For 18 crystals of two elements, the table gives the mean nearest-neighbour distance and density as PBE calculations in the unnamed code yield them. The calculations play no part in the mean atomic mass, which the formula already gives.

```
crystal            mean nearest-neighbour distance (Å)  mean atomic mass (u)  density (g/cm³)
GeO2 (P6_422)                                    1.753                 34.88              3.4
WO3 (P4/ncc)                                     1.830                 57.96              6.8
SiC (zinc blende)                                1.896                 20.05              3.2
FeB (Pnma)                                       1.964                 33.33              7.0
GeC (wurtzite)                                   1.991                 42.32              5.8
MnCo (C2/m)                                      2.444                 56.94              8.3
Zn3P2 (Pn-3m)                                    2.472                 51.62              4.6
LaF3 (Fm-3m)                                     2.541                 48.98              6.4
TiFe (CsCl type)                                 2.559                 51.86              6.7
Ga3Mo2 (P4/m)                                    2.580                 80.21              8.6
Al2Te3 (P6_1)                                    2.636                 87.35              4.4
Ru3Mo (Fm-3m)                                    2.673                 99.79             11.3
NbW (P4/nmm)                                     2.786                138.37             13.5
SiSn (I-4m2)                                     2.791                 73.40              5.5
TiAu (P-6m2)                                     2.836                122.42             11.5
La7Ni3 (P6_3mc)                                  2.880                114.84              6.6
Na2Hg (I4/mcm)                                   3.223                 82.19              4.5
InSb7 (Im-3m)                                    3.285                120.89              7.4
```

Of all entries, InSb7 shows the largest mean nearest-neighbour distance (3.285 Å), while GeO2 shows the smallest (1.753 Å). A larger mean nearest-neighbour distance usually goes with a higher mean atomic mass, although the trend is not strict. One exception involves LaF3 and WO3. Although LaF3 has the larger mean nearest-neighbour distance, with 2.541 Å against 1.830 Å, its mean atomic mass of 48.98 u is lower than that of WO3, 57.96 u. NbW and SiSn have nearly the same mean nearest-neighbour distance, 2.786 Å and 2.791 Å, but their mean atomic mass differs clearly: 138.37 u against 73.40 u.